### Mean nearest-neighbour distance and work function for a set of films with (11-20) faces

Using CP2K 2026.2 with PBE, mean nearest-neighbour distance and work function were computed for 12 films with (11-20) faces, and these values make up the table below.

| crystal | crystal structure | film | mean nearest-neighbour distance (Å) | work function (eV) |
|---|---|---|---|---|
| AlB2(11-20) | P6/mmm | 9.0 Å | 1.917 | 4.811 |
| InAlN2(11-20) | R-3m | 7.6 Å | 2.065 | 4.431 |
| TaN(11-20) | WC type | 7.3 Å | 2.142 | 4.482 |
| MoC(11-20) | WC type | 10.2 Å | 2.145 | 4.275 |
| WN(11-20) | WC type | 10.0 Å | 2.146 | 4.445 |
| NbN(11-20) | – | 9 Å, Nb at the surface | 2.164 | 3.995 |
| RhGe(11-20) | wurtzite | 3.7 Å | 2.477 | 4.741 |
| LuSi2(11-20) | P6/mmm | 10.2 Å | 2.544 | 3.888 |
| SrYAl4Si4(11-20) | – | 8 Å, Y at the surface | 2.602 | 4.024 |
| LaGaSi(11-20) | – | 8 Å, Si at the surface | 2.730 | 3.843 |
| SrAlGe(11-20) | P-6m2 | 6.5 Å | 2.775 | 3.629 |
| Bi2Sb3(11-20) | – | 11 Å, Bi at the surface | 2.928 | 4.122 |

Mean nearest-neighbour distance and work function tend to move in opposite directions here, a larger mean nearest-neighbour distance mostly coming with a smaller work function. RhGe(11-20) runs against this trend. Its mean nearest-neighbour distance is larger than that of InAlN2(11-20) (2.477 Å against 2.065 Å), yet its work function is larger (4.741 eV against 4.431 eV). Reading down the column, AlB2(11-20) has the largest work function, 4.811 eV, and SrAlGe(11-20) the smallest, 3.629 eV. Splitting the table helps. For the 3 crystals that contain silicon, the mean work function is 3.918 eV, and for the remaining ones it is 4.326 eV.